## Computed longitudinal speeds of sound, crystals that contain phosphorus

Entries: 13 crystals that contain phosphorus. Columns: longitudinal speeds of sound, as calculated with PET-OMat-S+D3(BJ) in UPET. The mean atomic mass follows directly from the formula and is not a calculated value.

```
crystal	structure	longitudinal speed of sound (km/s)	mean atomic mass (u)
In4Sb2AsP	P-42m	3.816	101.1
AlInBiP	R3m	3.910	95.4
Ag2BiPS4	C2/m	4.047	73.0
InP	R-3m	4.559	72.9
Ga5As4P	Cm	4.909	67.9
Ga2InP3	P3m1	5.394	57.9
Ga2InP3	P6_3mc	5.417	57.9
Al7Sb3As3P	P1	5.424	57.8
AlGa2In2P5	C222	5.567	55.1
Al2GaAsP2	I-4m2	6.406	43.4
Al2AsP	Cm	6.678	40.0
ZrTiCo2P2	P-4m2	7.191	53.2
Al4AsP3	P-4m2	7.219	34.5
```

The longitudinal speed of sound ranges from 3.816 km/s for In4Sb2AsP to 7.219 km/s for Al4AsP3. Crystals with a higher longitudinal speed of sound mostly have a lower mean atomic mass. ZrTiCo2P2 and Al2GaAsP2 run against this: ZrTiCo2P2 has the higher longitudinal speed of sound (7.191 km/s against 6.406 km/s), yet its mean atomic mass is higher, 53.2 u against 43.4 u. The 6 crystals that contain indium have a mean longitudinal speed of sound of 4.777 km/s. The others average 5.982 km/s. Calculations like these leave open whether each crystal can be made. A few have never existed outside of paper.